For 10 crystals that contain hydrogen, the volume per atom and formation energy were calculated with PBEsol+D3(BJ) in GPAW and are given in the table. The mean atomic mass is given by the composition and needs no calculation.

| crystal | structure | volume per atom (Å³) | mean atomic mass (u) | formation energy (eV/atom) |
|---|---|---|---|---|
| AlHO2 | Pnnm | 6.894 | 15.0 | -2.404 |
| AlHO2 | Pmn2_1 | 6.950 | 15.0 | -2.405 |
| AlHO2 | Pnma | 7.250 | 15.0 | -2.418 |
| AlHO2 | Pmmn | 7.774 | 15.0 | -2.341 |
| LiHF2 | R-3m | 8.420 | 11.5 | -2.375 |
| NaInH4 | R-3m | 10.599 | 23.6 | 0.170 |
| NaHF2 | R-3m | 11.619 | 15.5 | -2.305 |
| CsKNaAlH6 | F-43m | 13.376 | 22.8 | -0.330 |
| AgHF2 | R-3m | 13.585 | 36.7 | -1.192 |
| Cs2NaAlH6 | Fm-3m | 14.415 | 32.2 | -0.348 |

The largest volume per atom in the table belongs to Cs2NaAlH6, at 14.415 Å³, and the smallest to AlHO2 (Pnnm), at 6.894 Å³. The mean atomic mass and the volume per atom tend to rise together across the table. An exception appears when AlHO2 (Pnnm) is compared with LiHF2. With a mean atomic mass of 15.0 u against 11.5 u, AlHO2 (Pnnm) has the higher mean atomic mass, while its volume per atom (6.894 Å³) is smaller than that of LiHF2 (8.420 Å³). Crystals that contain oxygen, 4 in number, have a mean volume per atom of 7.217 Å³, while the rest average 12.002 Å³.